### Crystals that contain scandium and their calculated formation energy and minimum direct gap

The formation energy and minimum direct gap given here for 20 crystals that contain scandium were obtained by calculation, with PBE as the method and VASP as the code. While the other values are calculated, the mean atomic mass is simply obtained from the chemical formula.

```
crystal               mean atomic mass (u)  formation energy (eV/atom)  minimum direct gap (eV)
ScPb2BiO6 (Imm2)                      76.4                     -1.6142                    1.528
Sc3AlN4 (Cmmm)                        27.2                     -1.6550                    0.286
SrLaScO4 (I4mm)                       47.9                     -3.2671                    3.364
ScAlGa6O12 (P1)                       34.1                     -2.1517                    2.662
La3Sc2InN6 (P3m1)                     58.8                     -1.1096                    0.619
Sc2AlGaB2N6 (Cm)                      24.4                     -0.9372                    2.275
Sc3GaO6 (Cm)                          30.1                     -3.0325                    3.699
Ba2ScNbO6 (Fm-3m)                     50.9                     -3.1256                    2.728
ScAl6InN8 (R-3m)                      27.1                     -1.0309                    2.187
ScAl5N6 (R32)                         22.0                     -1.3416                    2.782
ScGa2BAs4 (Pm)                        61.9                     -0.1807                    0.311
BaSc2Si2O8 (P-3c1)                    31.6                     -3.1328                    4.609
ScInO3 (R-3c)                         41.6                     -2.4194                    1.871
ScInTe3 (Cc)                         108.5                     -0.6857                    1.189
MgSc2Se4 (spinel)                     61.4                     -1.5769                    1.092
ScAl2Ga4InN8 (I-4m2)                  37.8                     -0.7102                    1.687
ScAlGaInSe6 (Cm)                      73.0                     -0.7878                    0.637
ScAlO3 (I4/mcm)                       24.0                     -3.0816                    2.772
ScAlO3 (R3m)                          24.0                     -3.2467                    4.343
YSc2Ga2N5 (R-3m)                      38.8                     -1.0393                    1.617
```

Looking at the formation energy column, ScGa2BAs4 stands at the top with -0.1807 eV/atom, whereas SrLaScO4, at -3.2671 eV/atom, has the lowest formation energy of the table. The two properties tend to move in opposite directions: where the formation energy is higher, the minimum direct gap is usually smaller.

The tendency does not hold for ScAl2Ga4InN8 and Sc3AlN4. Here the crystal with the higher formation energy is ScAl2Ga4InN8 (-0.7102 eV/atom against -1.6550 eV/atom), but the minimum direct gap of ScAl2Ga4InN8 (1.687 eV) is larger than that of Sc3AlN4 (0.286 eV). For Ba2ScNbO6 and BaSc2Si2O8, the formation energy is almost equal, at -3.1256 eV/atom and -3.1328 eV/atom, whereas the minimum direct gap is clearly different, at 2.728 eV and 4.609 eV.